Numerical results for crystals of space group C2/m that contain oxygen: band gaps

Listed below are 9 crystals of space group C2/m that contain oxygen with their band gaps, calculated in VASP 6.6.1 at the HSE06 level. The crystal structures were relaxed beforehand with PBEsol. The mean atomic mass follows from the chemical formula and is not a result of the calculations.

| crystal | mean atomic mass (u) | band gap (eV) |
|---|---|---|
| WMoO5 | 51.4 | 0.00 |
| ZrHfMo4O16 | 41.3 | 4.22 |
| Sc2O3 | 27.6 | 5.58 |
| RbTaO3 | 62.9 | 5.07 |
| Ba2LaSbO6 | 63.1 | 5.73 |
| TlCu7O4 | 59.4 | 1.58 |
| Na3InCo2O6 | 33.1 | 4.00 |
| Li5NbO5 | 18.9 | 4.65 |
| La2YCu3O6 | 54.4 | 3.85 |

In this set, the mean atomic mass does not follow the band gap in any clear way. Of all entries, Ba2LaSbO6 has the largest band gap (5.73 eV) and WMoO5 the smallest band gap (0.00 eV).